This exercise uses calculated data for 14 films that contain copper. The table gives mean nearest-neighbour distance and minimum direct gap, obtained with r2SCAN in the unnamed code.

| crystal | crystal structure | film | mean nearest-neighbour distance (Å) | minimum direct gap (eV) |
|---|---|---|---|---|
| HfCu2Se3(110) | C2/m | 7.5 Å | 2.3810 | 1.321 |
| Cu2GeSe3(010) | Cc | 17.9 Å | 2.3750 | 0.256 |
| Cu2O(111) | Pn-3m | 7.3 Å | 1.8323 | 0.764 |
| Cs2CuAuO2(010) | C2/m | 5.8 Å | 2.1898 | 1.190 |
| InCuO2(11-20) | R-3m | 9.9 Å | 1.9002 | 0.482 |
| In2CuAsSe2(100) | I-4m2 | 8.4 Å | 2.5030 | 0.343 |
| LaInCu2O4(010) | C2/m | 7.3 Å | 1.9040 | 1.732 |
| CuSbS2(100) | Pnma | 9.0 Å | 2.3381 | 0.715 |
| Mg2InCuS4(100) | I-42m | 11.2 Å | 2.3822 | 1.641 |
| Cu2SiS3(110) | Cmc2_1 | 10.9 Å | 2.1494 | 1.693 |
| CuI(110) | zinc blende | 6.3 Å | 2.5539 | 1.755 |
| CuBiTeO(100) | P4/nmm | 8.0 Å | 2.3229 | 0.476 |
| AlCu2BS4(100) | I-4 | 10.1 Å | 2.0328 | 1.215 |
| Sc2AlCu3O6(11-20) | – | 10 Å, Al at the surface | 1.8554 | 2.512 |

Of all the crystals, Sc2AlCu3O6(11-20) has the largest minimum direct gap, with 2.512 eV. At the other end stands Cu2GeSe3(010), with 0.256 eV. We look for a trend between the mean nearest-neighbour distance and the minimum direct gap. This table shows none. Consider only the 3 crystals that contain selenium. Their mean minimum direct gap comes to 0.640 eV. The remaining crystals give a mean of 1.289 eV. The mean nearest-neighbour distance hardly separates Cu2O(111) from Sc2AlCu3O6(11-20): 1.8323 Å against 1.8554 Å. The minimum direct gap separates them clearly: 0.764 eV against 2.512 eV.